### Values of formation energy and Debye temperature in crystals of three elements

Calculations with PET-MAD-S 1.6+D3(BJ) in UPET 0.3.1 supplied the formation energy and Debye temperature of the 15 crystals of three elements shown in the table.

```
crystal   structure  formation energy (eV/atom)  elastic Debye temperature (K)
LiBiI4         Imma                       -1.06                         122.16
Rb8Se3S       Pm-3m                       -1.29                         139.59
Hg3SeS2        P3m1                       -0.25                         140.96
MgPb2Br6      P-31m                       -1.40                         165.67
In5SbAs4      I-4m2                       -0.32                         219.78
Ca4CI4       I4/mmm                       -1.30                         247.16
LiAsCl6         R-3                       -0.97                         260.82
In3AsP2        Imm2                       -0.36                         261.72
GaInAs2         R3m                       -0.38                         270.24
AlGaSe3          Cm                       -0.76                         275.05
Mg3Se2S        P3m1                       -1.55                         284.79
ScInN2       Pna2_1                       -1.07                         402.47
Zr3Si3N8       R-3m                       -1.21                         603.15
Na3LiH4       Pm-3m                       -0.30                         616.12
ZnSiN2          R3m                       -0.74                         688.49
```

- The table shows no clear relation between the formation energy and the Debye temperature.
- A close match in formation energy between LiBiI4 (-1.06 eV/atom) and ScInN2 (-1.07 eV/atom) does not extend to the Debye temperature, which is 122.16 K and 402.47 K respectively.
- Of all entries, the highest formation energy belongs to Hg3SeS2 (-0.25 eV/atom) and the lowest formation energy to Mg3Se2S (-1.55 eV/atom).